Calculations with r2SCAN, run in the unnamed code, provide the density, formation energy and mean nearest-neighbour distance of the 9 crystals of space group P4/mmm below. The mean atomic mass does not come from the calculations. It follows from the formula. These calculations say nothing about whether every crystal listed here can be made, and some are known only on paper.

| crystal | density (g/cm³) | formation energy (eV/atom) | mean nearest-neighbour distance (Å) | mean atomic mass (u) |
|---|---|---|---|---|
| MgZrAl2O6 | 4.65 | -2.9373 | 1.951 | 27 |
| Ca3PbF8 | 4.63 | -3.8094 | 2.386 | 40 |
| TaNbP2 | 8.64 | -0.6001 | 2.525 | 84 |
| Cu2AgRh | 10.46 | 0.1069 | 2.593 | 84 |
| Ta2Al8NiCu | 5.21 | -0.0761 | 2.630 | 58 |
| TiAlW2 | 11.70 | 0.0406 | 2.659 | 111 |
| TiAl2Pt | 8.10 | -0.7588 | 2.691 | 74 |
| Ti2TaBi | 10.72 | -0.1213 | 2.891 | 121 |
| Sn4Te2SeS | 5.95 | -0.2719 | 3.082 | 105 |

Crystals with a higher formation energy tend to have a higher density as well, though not in every case. Against the trend, the density of Ta2Al8NiCu is lower than that of TaNbP2, 5.21 g/cm³ against 8.64 g/cm³, although its formation energy is higher, -0.0761 eV/atom against -0.6001 eV/atom. Of all entries, Cu2AgRh has the highest formation energy (0.1069 eV/atom) and Ca3PbF8 the lowest formation energy (-3.8094 eV/atom).